Computed values of formation energy and density in crystals that contain tin

The workflow computed formation energy and density for 14 crystals that contain tin. It used r2SCAN+rVV10 as the method and VASP 6.6.1 as the program. The results are collected in the following table. The chemical formula alone gives the mean atomic mass. It is listed for reference, not as a calculated result.

```
crystal            formation energy (eV/atom)  mean atomic mass (u)  density (g/cm³)
SnPb2Se2S (Immm)                       −0.617                 120.5             7.33
Sn3Bi6Te11Se (Cm)                      −0.280                 147.3             7.24
HgSnTeSe (P-6m2)                       −0.060                 131.5             6.77
SnSb2Te4 (R-3m)                        −0.180                 124.7             6.33
SnTe (Pnma)                            −0.268                 123.2             6.32
SnSe (Cmcm)                            −0.467                  98.8             6.22
MoSnSe4 (P3m1)                         −0.363                  88.4             6.21
SiSn (CsCl type)                        0.624                  73.4             5.84
Sn8Se5S3 (P1)                          −0.496                  90.0             5.68
Ge3Sn (P-3m1)                           0.058                  84.1             5.45
SnPbBr4 (R-3m)                         −1.118                 107.6             5.20
SnI2 (Pnma)                            −0.770                 124.2             5.17
SnS (zinc blende)                      −0.122                  75.4             3.74
MgSnS2 (P4/nmm)                        −0.859                  51.8             3.32
```

The formation energy is highest for SiSn (0.624 eV/atom) and lowest for SnPbBr4 (−1.118 eV/atom). No clear tendency links the density to the formation energy in these data.